I have now computed product of resistivity and mean free path and c-axis Drude plasma energy for 6 crystals of space group I4/mmm with PBEsol, running SIESTA 5.4.2, and the results are collected in the following table. The column of mean atomic mass is derived from the formula of each crystal rather than calculated.

```
crystal,resistivity × mean free path (×10⁻¹⁶ Ω m²),c-axis Drude plasma energy (eV),mean atomic mass (u)
Sn,6.09,10.96,118.71
In,7.08,10.33,114.82
LaO2,11.47,8.61,56.97
LaN2,8.65,7.08,55.64
LaC2,12.13,6.56,54.31
TiH2,14.88,3.33,16.63
```

Whenever one crystal stands before another in the order of c-axis Drude plasma energy, it also stands before it in the order of mean atomic mass, for every pair in the table. Of the crystals in the table, Sn has the highest c-axis Drude plasma energy (10.96 eV) and TiH2 the lowest c-axis Drude plasma energy (3.33 eV).